## Calculated minimum direct gap, mean nearest-neighbour distance and density of crystals that contain selenium

This table gives the minimum direct gap, mean nearest-neighbour distance and density of 8 crystals that contain selenium. The figures were calculated, using PW91 within SIESTA 5.4.2.

```
crystal               minimum direct gap (eV)  mean nearest-neighbour distance (Å)  density (g/cm³)
Cd7SeS6 (R3m)                             0.8                                 2.58              4.7
MgCd2Se3 (P3m1)                           1.1                                 2.63              4.7
ZnGa2Se4 (I-4)                            1.4                                 2.47              5.0
CaGa2Se4 (I-4)                            2.3                                 2.53              4.3
Rb2Se (antifluorite)                      2.3                                 3.47              3.2
MgSe (rock salt)                          2.4                                 2.77              4.0
MgSe (wurtzite)                           2.6                                 2.61              3.1
Mg8SeS7 (P3m1)                            2.7                                 2.49              2.1
```

As a general trend, a crystal with a higher density tends to have a smaller minimum direct gap. One case running against this is ZnGa2Se4, whose density (5.0 g/cm³) exceeds that of Cd7SeS6 (4.7 g/cm³) while its minimum direct gap (1.4 eV) is larger than that of Cd7SeS6 (0.8 eV). Of the crystals listed, Mg8SeS7 has the largest minimum direct gap (2.7 eV) and Cd7SeS6 the smallest (0.8 eV).